### Table of mean nearest-neighbour distance and surface energy for films with (100) faces that contain fluorine

The table lists 10 films with (100) faces that contain fluorine with their mean nearest-neighbour distance and surface energy. Every value comes from my PET-OMat-S calculations in UPET 0.3.1.

```
crystal       crystal structure    film  mean nearest-neighbour distance (Å)  surface energy (J/m²)
SrBrF(100)               P4/nmm   8.3 Å                                 2.67                    0.4
SrZnPF(100)              P4/nmm   6.1 Å                                 2.39                    0.7
YOF(100)                 P4/nmm   7.6 Å                                 2.19                    0.9
LiFeF4(100)                Cmmm   9.7 Å                                 1.89                    1.6
MgFeF4(100)                Cmmm  13.4 Å                                 2.02                    0.6
AlFeF5(100)                Immm   5.4 Å                                 1.83                    0.7
MnCoF4(100)                Cmmm  10.1 Å                                 2.05                    0.6
Li2CrF6(100)           P4_2/mnm   9.1 Å                                 1.84                    0.8
SrAgSF(100)              P4/nmm   4.0 Å                                 2.47                    0.5
BaCdSbF(100)             P4/nmm   9.1 Å                                 2.73                    0.4
```

I get the largest mean nearest-neighbour distance for BaCdSbF(100) (2.73 Å) and the smallest mean nearest-neighbour distance for AlFeF5(100) (1.83 Å). As far as I can see, surface energy tends to drop as mean nearest-neighbour distance rises in this set. An exception I noticed is YOF(100): its mean nearest-neighbour distance of 2.19 Å is above the 1.83 Å of AlFeF5(100), but its surface energy, 0.9 J/m², is higher than the 0.7 J/m² I get for AlFeF5(100).